## Crystals of two elements, calculated bulk modulus, volume per atom and minimum optical phonon frequency

The following bulk modulus, volume per atom and minimum optical phonon frequency of 12 crystals of two elements come from calculations I ran in VASP with PBE.

```
crystal	structure	bulk modulus (GPa)	volume per atom (Å³)	min. optical phonon at Γ (cm⁻¹)
InPt2	cubic Laves	149	18.54	-65.4
InCd3	Cu3Au type	37	24.04	52.7
SrAu2	P6/mmm	52	26.18	48.1
OsP2	Pnnm	212	14.96	151.9
NiMo3	Cu3Au type	242	14.53	179.9
MoC	WC type	348	10.42	517.8
Li3P	P6_3/mmc	41	14.59	130.1
Al4In	I4/mmm	61	18.70	28.7
AgS3	Im-3m	83	17.56	112.3
HfW	Cmmm	182	18.41	87.2
WMo	Cmme	282	15.99	101.6
ZrAl3	Cu3Au type	103	17.28	206.0
```

Where the volume per atom is larger, the minimum optical phonon frequency tends to be lower. The tendency does not hold for ZrAl3 and Li3P. Although ZrAl3 has the larger volume per atom, 17.28 Å³ compared with 14.59 Å³, its minimum optical phonon frequency of 206.0 cm⁻¹ is higher than the 130.1 cm⁻¹ of Li3P. I find the largest value of volume per atom for SrAu2, 26.18 Å³, and the smallest for MoC, 10.42 Å³. Mean volume per atom: 13.65 Å³ for the 3 crystals that contain molybdenum, 18.92 Å³ for the rest. I report imaginary phonon frequencies with a minus sign in the table. A structure with such a mode is not stable in this form.